Crystals of space group R3m that contain molybdenum compared by mean nearest-neighbour distance and density

Take 10 crystals of space group R3m that contain molybdenum. Their mean nearest-neighbour distance and density, as listed below, were obtained from LDA calculations in VASP.

| crystal | mean nearest-neighbour distance (Å) | density (g/cm³) |
|---|---|---|
| Ti3Co7Mo3 | 2.4320 | 9.01 |
| TiMoCN | 2.0992 | 7.31 |
| TaMoSiC | 2.2519 | 10.01 |
| MoAsF | 2.2745 | 6.74 |
| TiMoN | 2.0561 | 7.44 |
| MoSe2 | 2.5081 | 7.22 |
| MoAsBr | 2.5404 | 7.21 |
| TaMoN | 2.1237 | 13.10 |
| TaCuWMo3 | 2.6482 | 13.09 |
| Ti3Cu7Mo3 | 2.4603 | 8.72 |

In the table, TaMoN has the highest density. That value is 13.10 g/cm³. At the other end sits MoAsF, with 6.74 g/cm³. For these crystals, the density and the mean nearest-neighbour distance show no clear link. Look at the 3 crystals that contain tantalum. On average their density is 12.07 g/cm³. For the rest it is 7.66 g/cm³. A word of caution. Some of these crystals exist only on paper. Calculations of this kind cannot tell whether they can be made.